# Minimum direct gap and Debye temperature of crystals that contain aluminium

The rows hold 6 crystals that contain aluminium. Their minimum direct gap and Debye temperature are calculated values, obtained with PW91 in GPAW 26.7.0.

```
crystal	structure	minimum direct gap (eV)	elastic Debye temperature (K)
AlSb	zinc blende	1.3	284
GaAlAs2	P-4m2	0.8	351
Al4SbAs3	P-43m	0.8	353
AlAs	zinc blende	1.8	385
AlP	zinc blende	3.1	545
AlN	wurtzite	4.1	925
```

Debye temperature and minimum direct gap go together, as a rule. A higher Debye temperature mostly comes with a larger minimum direct gap. Al4SbAs3 and AlSb go against this. Al4SbAs3 has the higher Debye temperature (353 K against 284 K) but the smaller minimum direct gap (0.8 eV against 1.3 eV).